The table below lists the distance to the site's neighbours and substitution energy of 12 gallium-doped crystals, all calculated with MACE-MPA-0 in MACE.

```
crystal      crystal structure                      defect  mean distance to neighbours (Å)  substitution energy (eV)
Si3Ge3N8                   P-6  Ga-doped, cell of 28 atoms                             1.89                     0.373
SiGe2SnO8                 Cmm2  Ga-doped, cell of 24 atoms                             1.98                     0.248
Si2SnC3                     Cm  Ga-doped, cell of 24 atoms                             2.07                     0.939
MnCoB4                    Pmm2  Ga-doped, cell of 24 atoms                             2.20                     2.421
SiGe4                      R3m  Ga-doped, cell of 30 atoms                             2.46                     0.172
Ge                     diamond  Ga-doped, cell of 32 atoms                             2.46                     0.049
TiAlCu6                   Pmm2  Ga-doped, cell of 32 atoms                             2.63                     0.442
ZnCuAgSiTe4                I-4  Ga-doped, cell of 32 atoms                             2.67                    −0.764
HfPdSi                    Pnma  Ga-doped, cell of 24 atoms                             2.71                     0.755
RuSi                     P2_13  Ga-doped, cell of 32 atoms                             2.74                     0.688
Al3Ag                     Cmmm  Ga-doped, cell of 32 atoms                             2.89                     0.013
Ba5Sn3                  I4/mcm  Ga-doped, cell of 32 atoms                             3.69                     1.206
```

Of the crystals in the table, Ga-doped Ba5Sn3 had the largest distance to the site's neighbours, at 3.69 Å, and Ga-doped Si3Ge3N8 the smallest distance to the site's neighbours, at 1.89 Å. No clear connection between the distance to the site's neighbours and the substitution energy was found in this set. With a distance to the site's neighbours of 2.67 Å for Ga-doped ZnCuAgSiTe4 and 2.71 Å for Ga-doped HfPdSi, the two crystals were close in distance to the site's neighbours, yet their substitution energy came out clearly apart, at −0.764 eV and 0.755 eV. Splitting the table gave a mean distance to the site's neighbours of 2.20 Å for the 4 crystals that contain germanium and of 2.70 Å for the rest.